Formation energy, density, band gap and volume per atom of crystals that contain oxygen

For 11 crystals that contain oxygen, the formation energy, density, band gap and volume per atom were calculated with PBEsol using the unnamed plane-wave code. The values are given below.

| crystal | formation energy (eV/atom) | density (g/cm³) | band gap (eV) | volume per atom (Å³) |
|---|---|---|---|---|
| TiNbO4 (P2_1) | -2.8667 | 5.61 | 0.000 | 10.11 |
| NbVO4 (P-4m2) | -2.4235 | 5.87 | 0.000 | 9.81 |
| HfIn2CdO6 (P-6m2) | -1.8168 | 7.46 | 0.000 | 13.73 |
| ZnCdO2 (R-3m) | -1.1776 | 7.75 | 0.000 | 11.24 |
| BaSn3O6 (R3m) | -1.4923 | 6.90 | 0.000 | 14.19 |
| CuAuRe2O8 (I-4) | -1.0890 | 8.06 | 0.776 | 13.06 |
| Li2VBiO6 (R3) | -1.7664 | 5.57 | 1.236 | 11.03 |
| NbGaO4 (P-4m2) | -2.3061 | 6.17 | 2.354 | 10.16 |
| TaNb5O15 (P1) | -2.7016 | 5.51 | 2.689 | 12.71 |
| LiScO2 (P6_3/mmc) | -2.9012 | 2.83 | 3.776 | 12.33 |
| TiSi3O8 (P-4m2) | -2.8735 | 1.92 | 4.274 | 18.73 |

Where a crystal has a higher formation energy than another, its density is in most cases higher as well. Exceptions exist, such as Li2VBiO6 compared with NbVO4. The formation energy of Li2VBiO6 (-1.7664 eV/atom) is higher than that of NbVO4 (-2.4235 eV/atom), but its density (5.57 g/cm³) is lower than 5.87 g/cm³.